The table summarizes PBEsol results from VASP for the lattice parameter a and Fermi velocity of 11 crystals of space group F-43m. Unlike the other columns, the mean atomic mass comes from the formula alone rather than from the calculations.

| crystal | mean atomic mass (u) | a (Å) | mean Fermi velocity (×10⁵ m/s) |
|---|---|---|---|
| NiAu2Sn | 142.84 | 6.416 | 6.532 |
| TaRhWMo | 140.91 | 6.288 | 3.157 |
| MnGaAgPt | 106.90 | 6.197 | 6.415 |
| Fe2PtSn | 106.37 | 6.153 | 4.037 |
| NiCuIrRu | 103.88 | 5.868 | 1.967 |
| FeCoCuPb | 96.38 | 6.077 | 4.053 |
| LiMgPtSn | 86.26 | 6.415 | 9.720 |
| Co2AgSn | 86.11 | 6.137 | 2.146 |
| MnCoRhGe | 72.35 | 5.848 | 5.868 |
| CaLiAlHg | 68.65 | 6.793 | 4.988 |
| AlNiCu2 | 53.19 | 5.705 | 8.169 |

For these crystals, the Fermi velocity and the lattice parameter a appear to vary independently of each other.